For 7 point defects in crystals that contain tin, we compute the change in volume per atom and distance to the site's neighbours with PBEsol, using VASP, and collect the results in the table below.

| crystal | crystal structure | defect | change in volume (%) | mean distance to neighbours (Å) |
|---|---|---|---|---|
| SiSn | R3m | 4.76% Al | 0.3 | 2.6342 |
| ZrNiSn | half-Heusler | 12.5% Cu | 0.5 | 2.6658 |
| Si6GeSn4C | Pm | 8.33% Al | 0.1 | 2.4436 |
| Sn2TeSe | R-3m | 25% As | -2.2 | 2.9181 |
| Ni3Sn2S2 | R-3m | Pb-doped, cell of 28 atoms | 1.4 | 2.8289 |
| Si3Ge2Sn | P3m1 | P-doped, +1% biaxial strain in the (0001) plane, cell of 24 atoms | -1.2 | 2.3822 |
| GeSn3Te4 | Cm | 6.25% As, +1.2% biaxial strain in the (10-10) plane | -1.0 | 2.9498 |

For this set of crystals, knowing the distance to the site's neighbours tells us little about the change in volume per atom. At 2.9498 Å, the distance to the site's neighbours of GeSn3Te4 with 6.25% As is the largest distance to the site's neighbours in the table. The smallest distance to the site's neighbours belongs to P-doped Si3Ge2Sn, with 2.3822 Å.